## Net spin moment per atom and degree of spin polarisation near the Fermi level in a set of crystals of space group Imm2

We calculated the net spin moment per atom and degree of spin polarisation near the Fermi level of 12 crystals of space group Imm2 with PBEsol, using VASP, and the results are collected in the table.

| crystal | net moment per atom (μB) | degree of spin polarisation (%) |
|---|---|---|
| Zn3Cu2O5 | 0.1 | 26 |
| HfVN2 | 0.2 | 15 |
| ZrNbCrN3 | 0.3 | 6 |
| Mn3Te2Se | 2.4 | 43 |
| KYCoO3 | 0.2 | 96 |
| KLaRu2O6 | 0.3 | 5 |
| LiLaRu2O6 | 0.1 | 5 |
| NaLaRu2O6 | 0.2 | 7 |
| V4Mn4N | 0.2 | 8 |
| KRu2BiO6 | 0.3 | 17 |
| NbVO4 | 0.3 | 75 |
| Hf2Ti2CrN5 | 0.2 | 1 |

- Of all the crystals listed, KYCoO3 has the highest degree of spin polarisation near the Fermi level (96 %) and Hf2Ti2CrN5 the lowest (1 %).
- In this set, the degree of spin polarisation near the Fermi level does not follow the net spin moment per atom in any recognisable way.
- The mean degree of spin polarisation near the Fermi level is 8 % for the 4 crystals that contain nitrogen and 34 % for all the others.
- With one element exchanged for its heavier group partner each time, the degree of spin polarisation near the Fermi level changes without a consistent direction: LiLaRu2O6 5 %, NaLaRu2O6 7 %, KLaRu2O6 5 %.